Calculations with GPAW 26.7.0 at the PBE level have now been completed for 13 arsenic-doped crystals, and the table gives their change in volume per atom, distance to the site's neighbours and substitution energy.

```
crystal    crystal structure                      defect  change in volume (%)  mean distance to neighbours (Å)  substitution energy (eV)
Ge7C                   P-43m  As-doped, cell of 32 atoms                 4.226                            2.597                     -2.42
NaS2                   I-42d  As-doped, cell of 24 atoms                 1.966                            2.207                      1.66
Li2CdSnS4             Pmn2_1  As-doped, cell of 32 atoms                 1.297                            2.661                      2.17
ZrSO                  P4/nmm  As-doped, cell of 24 atoms                 1.152                            2.958                      2.54
LiPd3             Cu3Au type  As-doped, cell of 32 atoms                 0.739                            2.763                      0.17
Si3Ge5                  P3m1  As-doped, cell of 32 atoms                 0.538                            2.505                      0.36
CoGe                   P2_13  As-doped, cell of 32 atoms                 0.260                            2.674                      0.37
Si3Ge                   P3m1  As-doped, cell of 36 atoms                 0.164                            2.474                      0.45
NbCu3Se4               P-43m  As-doped, cell of 32 atoms                 0.051                            2.453                      1.58
Si                   diamond  As-doped, cell of 32 atoms                 0.025                            2.445                      0.48
Cd2TeSe                P-4m2  As-doped, cell of 32 atoms                -0.301                            2.621                      1.77
Si5Ge                   C2/m  As-doped, cell of 24 atoms                -0.319                            2.472                      0.34
MnS                rock salt  As-doped, cell of 32 atoms                -0.829                            2.572                      0.92
```

In this table, distance to the site's neighbours and substitution energy show no clear relation to each other. At 2.54 eV, the substitution energy of As-doped ZrSO is the highest in the set, while As-doped Ge7C comes lowest with -2.42 eV. Similar distances to the site's neighbours do not mean similar substitution energies, as As-doped Ge7C and As-doped Cd2TeSe show with 2.597 Å and 2.621 Å against -2.42 eV and 1.77 eV.